Band gaps calculated for crystals of space group P-3m1 that contain nitrogen

The band gaps shown here were obtained from PBE calculations in ABINIT for 14 crystals of space group P-3m1 that contain nitrogen. The crystal structures used here had been relaxed beforehand with PBEsol. Unlike the other columns, the mean atomic mass did not come from the calculations, since it follows from the formula alone.

| crystal | mean atomic mass (u) | band gap (eV) |
|---|---|---|
| YScN2 | 40 | 0.000 |
| YGaN2 | 47 | 0.343 |
| WMoN2 | 77 | 0.000 |
| Sc2InN3 | 41 | 1.060 |
| Al2InN3 | 35 | 2.577 |
| YInN2 | 58 | 0.815 |
| Ga2InN3 | 49 | 0.515 |
| ZrWN2 | 76 | 0.000 |
| InBi2N3 | 96 | 0.000 |
| Y2InN3 | 56 | 1.303 |
| ScAlN2 | 25 | 0.321 |
| Zr2SN2 | 49 | 0.597 |
| VMoN2 | 44 | 0.000 |
| ZrVN2 | 43 | 0.000 |

The 6 crystals that contain indium had a mean band gap of 1.045 eV, while the mean for the remaining crystals was 0.158 eV. Across the table, the band gap did not follow the mean atomic mass in any clear way. With PBE, calculated band gaps tend to be smaller than measured ones.